This table gives calculated values of formation energy, density and mean nearest-neighbour distance for 10 crystals with the rock-salt structure. The calculations were done with PET-OMat-S in UPET 0.3.1. The mean atomic mass in the table is not a result of the calculations. It follows directly from the chemical formula.

| crystal | mean atomic mass (u) | formation energy (eV/atom) | density (g/cm³) | mean nearest-neighbour distance (Å) |
|---|---|---|---|---|
| BaSe | 108.2 | -2.048 | 4.8 | 3.344 |
| YSb | 105.3 | -1.165 | 5.8 | 3.104 |
| ScBi | 127.0 | -0.646 | 7.7 | 3.020 |
| ScSb | 83.4 | -0.931 | 5.4 | 2.947 |
| ScAs | 59.9 | -1.366 | 4.8 | 2.746 |
| ScP | 38.0 | -1.504 | 3.3 | 2.660 |
| TiGe | 60.2 | -0.475 | 5.7 | 2.597 |
| PtS | 113.6 | 0.064 | 11.7 | 2.529 |
| MoN | 55.0 | -0.125 | 8.9 | 2.170 |
| GaN | 41.9 | -0.045 | 7.1 | 2.138 |

The formation energy and the mean nearest-neighbour distance tend to move in opposite directions in this table, although not without exception. Not every pair follows this. The mean nearest-neighbour distance of ScBi (3.020 Å) is larger than that of ScP (2.660 Å), even though ScBi has a higher formation energy, -0.646 eV/atom against -1.504 eV/atom. Look at ScP 2.660 Å, ScAs 2.746 Å, ScSb 2.947 Å, ScBi 3.020 Å. Here one element is replaced by the next one down its group each time, and the mean nearest-neighbour distance goes up with every step.